**A table of mean nearest-neighbour distance and band gap for sheets that contain platinum**

Below you will find 9 sheets that contain platinum, together with their mean nearest-neighbour distance and band gap. These numbers were calculated using VASP and PBE+D3(BJ).

\begin{tabular}{lrrr}
\hline
crystal & form & mean nearest-neighbour distance (Å) & band gap (eV) \\
\hline
PtS2 & turned 180°, S over S & 2.389 & 1.4 \\
PtSiTeSe2S & 2 layers & 2.435 & 0.4 \\
TiPt2Se4S2 & 2 layers & 2.440 & 0.3 \\
PtSeS & turned 180°, Se over Se & 2.443 & 0.7 \\
PtPBr & 2 layers & 2.479 & 0.8 \\
Pt2TeSeS2 & single layer & 2.493 & 0.4 \\
Pt2TeSe & single layer & 2.526 & 0.0 \\
TiPtTe3S & single layer & 2.545 & 0.0 \\
PtBrCl & turned 180°, Br over Br & 2.562 & 0.0 \\
\hline
\end{tabular}

Splitting the table in two is useful here: the 4 crystals that contain tellurium average 0.2 eV in band gap, and the others average 0.6 eV. There is a tendency here: the larger the mean nearest-neighbour distance, the smaller the band gap. It does not hold for every pair. Not every pair follows this. The band gap of PtPBr (0.8 eV) is larger than that of PtSiTeSe2S (0.4 eV), even though PtPBr has a larger mean nearest-neighbour distance, 2.479 Å against 2.435 Å.